Here are 11 phosphorus interstitials together with their defect formation energy and maximum shift of a host atom. These values are calculated, not measured: the method is PET-OMAD-S, and the program is UPET.

| crystal | crystal structure | defect | defect formation energy (eV) | max. shift of a host atom (Å) |
|---|---|---|---|---|
| InPd5P | P4/mmm | P interstitial, cell of 29 atoms | 1.540 | 0.124 |
| TaNbP2 | Imm2 | P interstitial, cell of 33 atoms | 3.030 | 0.308 |
| MoP | WC type | P interstitial, cell of 37 atoms | 6.131 | 0.341 |
| GaAlP2 | P4/mmm | P interstitial, cell of 33 atoms | 1.175 | 0.461 |
| ScAlAsP | Pmn2_1 | P interstitial, cell of 33 atoms | 0.824 | 0.589 |
| Ta2O5 | Cmmm | P interstitial, cell of 29 atoms | 2.311 | 0.860 |
| Al2In3AsP4 | Cm | P interstitial, cell of 31 atoms | 2.535 | 0.914 |
| CaCuP | P6_3/mmc | P interstitial, cell of 25 atoms | 1.631 | 1.046 |
| CuP2 | P2_1/c | P interstitial, cell of 25 atoms | 2.600 | 1.307 |
| InBP2 | R3m | P interstitial, cell of 29 atoms | −0.141 | 1.846 |
| Al3P2N | C222 | P interstitial, cell of 25 atoms | 2.445 | 2.175 |

The maximum shift of a host atom ranges from 0.124 Å for the P interstitial in InPd5P up to 2.175 Å for the P interstitial in Al3P2N. In this set of crystals, knowing the defect formation energy tells us little about the maximum shift of a host atom.